Each of the 9 crystals of space group R3 that contain oxygen in the table was calculated with PW91 using GPAW, and the columns give their band gap and effective hole mass. These calculations start from structures relaxed with PBEsol, not with the method used for the properties themselves.

```
crystal        band gap (eV)  hole mass (mₑ)
NaLiTaNbO6              3.20             2.8
NaLiTa2O6               3.36             2.4
Li2TaPO6                3.54             2.3
Li2NbBiO6               1.60             2.1
Li4TaNbVBiO12           1.52             1.9
Li2NbVO6                2.90             1.9
AlGaIn2O6               2.18             1.9
TaNbAg2O6               1.66             1.7
Sc2AlGaO6               4.46             1.6
```

- The effective hole mass ranges from 1.6 mₑ for Sc2AlGaO6 to 2.8 mₑ for NaLiTaNbO6.
- The band gap does not follow the effective hole mass in any recognisable way here.
- Averaged over the 6 crystals that contain lithium, the effective hole mass is 2.2 mₑ. For the remaining crystals the mean is 1.7 mₑ.

We should keep in mind that PW91 usually gives band gaps smaller than the measured values. These results say nothing about whether all of the crystals can be made. A number of them exist only on paper.